# Results for crystals of space group P3m1: Young's modulus, volume per atom, elastic constant C12 and Debye temperature

For 8 crystals of space group P3m1, the Young's modulus, volume per atom, elastic constant C12 and Debye temperature were computed with UPET using PET-OMAD-S+D3(BJ). The values are collected in the table below.

| crystal | Young's modulus (GPa) | volume per atom (Å³) | C12 (GPa) | elastic Debye temperature (K) |
|---|---|---|---|---|
| Ga2AsP | 104.09 | 20.73 | 58.47 | 347.69 |
| Al2AsP | 98.23 | 21.06 | 66.22 | 416.71 |
| Al2SbAs | 75.92 | 25.09 | 45.02 | 301.69 |
| Mg4Si3SnN8 | 198.56 | 11.33 | 109.55 | 668.64 |
| ScInN2 | 118.98 | 14.46 | 130.13 | 391.72 |
| In2AsP | 70.95 | 25.99 | 51.04 | 252.33 |
| AlGeP | 107.11 | 20.69 | 52.64 | 418.54 |
| Mg6TeSe3S2 | 34.44 | 25.09 | 44.18 | 227.64 |

Crystals with a higher Young's modulus tend to have a higher elastic constant C12 as well. A comparison of AlGeP with Al2AsP runs the other way. With 107.11 GPa against 98.23 GPa, the Young's modulus of AlGeP is higher, while its elastic constant C12, 52.64 GPa against 66.22 GPa, is lower. The highest elastic constant C12 in the table, 130.13 GPa, belongs to ScInN2, whereas Mg6TeSe3S2 has the lowest, 44.18 GPa. Averaged over the 4 crystals that contain arsenic, the elastic constant C12 is 55.19 GPa, whereas the others average 84.12 GPa.